Exercise on films with (010) faces: ionisation energy, electron affinity and band gap

The table below lists the ionisation energy, electron affinity and band gap of 7 films with (010) faces, all calculated with WC in SIESTA. Before the calculations, all structures were relaxed with a different method, r2SCAN.

| crystal | crystal structure | film | ionisation energy (eV) | electron affinity (eV) | band gap (eV) |
|---|---|---|---|---|---|
| ScTaO4(010) | P2/c | 17.0 Å | 6.75 | 2.79 | 4.0 |
| Li2TiO3(010) | C2/c | 12.8 Å | 6.25 | 4.36 | 1.9 |
| CuPbAsO4(010) | P-1 | 11.4 Å | 5.62 | 3.53 | 2.1 |
| AlGaInAs3(010) | Imm2 | 8.2 Å | 4.99 | 3.92 | 1.1 |
| ZnSnAsP(010) | Cc | 12.2 Å | 4.94 | 4.38 | 0.6 |
| In3SbAsP(010) | Cm | 6.6 Å | 4.84 | 4.37 | 0.5 |
| Sn2Te5(010) | C2/m | 8.6 Å | 4.71 | 4.03 | 0.7 |

Compare the ionisation energy with the band gap: where one is higher, the other is usually larger too. The tendency does not hold for Li2TiO3(010) and CuPbAsO4(010). The ionisation energy of Li2TiO3(010) is higher, 6.25 eV against 5.62 eV, but its band gap, 1.9 eV, is smaller than that of CuPbAsO4(010), 2.1 eV. The band gap is largest for ScTaO4(010), at 4.0 eV, and smallest for In3SbAsP(010), at 0.5 eV.